### Calculated density and density of states near the Fermi level of crystals that contain nitrogen

Calculations with PBEsol in Quantum ESPRESSO gave the density and density of states near the Fermi level of 14 crystals that contain nitrogen, which are listed here. The column of mean atomic mass follows from composition alone. The results do not indicate which of these crystals can actually be made. Some of them have so far only been proposed on paper.

| crystal | structure | density (g/cm³) | mean atomic mass (u) | DOS within 0.2 eV of the Fermi level (states/eV per atom) |
|---|---|---|---|---|
| ZrHf4N5 | I4/mmm | 12.7 | 88 | 0.31 |
| Sc3Ta3Al2N2 | Amm2 | 8.2 | 76 | 0.56 |
| ZrHf2MoN4 | P2/m | 11.2 | 75 | 0.27 |
| HfNbCN | P3m1 | 11.0 | 74 | 0.17 |
| TiWN2 | P3m1 | 9.3 | 65 | 0.22 |
| TiWCN | P3m1 | 10.7 | 64 | 0.46 |
| HfSeSN2 | I-4m2 | 6.9 | 64 | 0.55 |
| HfTiNbN3 | Imm2 | 9.6 | 60 | 0.35 |
| TaCrMo2N4 | P-6m2 | 10.5 | 60 | 0.46 |
| ZrRu2N3 | P-3m1 | 9.2 | 56 | 0.61 |
| HfTi2C2N | P-3m1 | 8.2 | 52 | 0.24 |
| Ge3N2 | R3m | 6.1 | 49 | 0.23 |
| ZrTi2NbN4 | P2/m | 6.8 | 42 | 0.41 |
| Ti2N | R-3m | 5.0 | 37 | 0.78 |

Crystals with a higher density tend to have a higher mean atomic mass. The tendency does not hold for TiWCN and Sc3Ta3Al2N2. Although TiWCN has the higher density, 10.7 g/cm³ compared with 8.2 g/cm³, its mean atomic mass of 64 u is lower than the 76 u of Sc3Ta3Al2N2.

For Sc3Ta3Al2N2 the mean atomic mass is the higher, yet the density is the lower. This is explained by the volume per atom: 15.31 Å³ for Sc3Ta3Al2N2, compared with 10.03 Å³ for TiWCN. ZrRu2N3 and HfSeSN2 form a further exception: ZrRu2N3 has the higher density (9.2 g/cm³ against 6.9 g/cm³), yet its mean atomic mass is lower than that of HfSeSN2 (56 u against 64 u). HfSeSN2 is less dense than ZrRu2N3 because its atoms occupy more room (15.39 Å³ against 10.06 Å³). This outweighs its heavier atoms. ZrHf4N5 shows the highest density, 12.7 g/cm³, while Ti2N shows the lowest density, 5.0 g/cm³.